The table below lists the minimum optical phonon frequency, elastic constant C12 and Young's modulus of 10 crystals that contain vanadium, all of which were calculated with PBEsol in the unnamed plane-wave code.

```
crystal             min. optical phonon at Γ (cm⁻¹)  C12 (GPa)  Young's modulus (GPa)
TaVC2 (P-3m1)                                   118     124.00                  453.6
VWCN (P3m1)                                     250     219.68                  652.5
V2WCN2 (P3m1)                                   188     213.43                  645.7
NbVN2 (P-6)                                     239     220.90                  574.4
VSiC2 (P6_3mc)                                  107     134.04                  258.0
TaVAl6 (P4/mmm)                                 138     100.41                  254.2
VMo4Si2Ge (I4/mcm)                              130     175.61                  315.6
TiV2N (P4/nmm)                                  119     178.75                  234.2
HfV2 (cubic Laves)                              -33     152.44                   13.1
TaVC2 (P4/mmm)                                  205     244.22                  554.9
```

As the Young's modulus becomes higher, the minimum optical phonon frequency generally becomes higher as well, though a few crystals may depart from this pattern. This tendency does not hold everywhere. TaVC2 (P-3m1) has a higher Young's modulus than TaVAl6 (453.6 GPa against 254.2 GPa), yet its minimum optical phonon frequency of 118 cm⁻¹ is lower than the 138 cm⁻¹ of TaVAl6. The minimum optical phonon frequency ranges from -33 cm⁻¹ for HfV2 up to 250 cm⁻¹ for VWCN. For the phonon frequencies collected here, a negative number marks an imaginary frequency. When one appears, the structure in this form is not a stable one. The calculations do not establish that all of these crystals can be made, and some of them are purely hypothetical.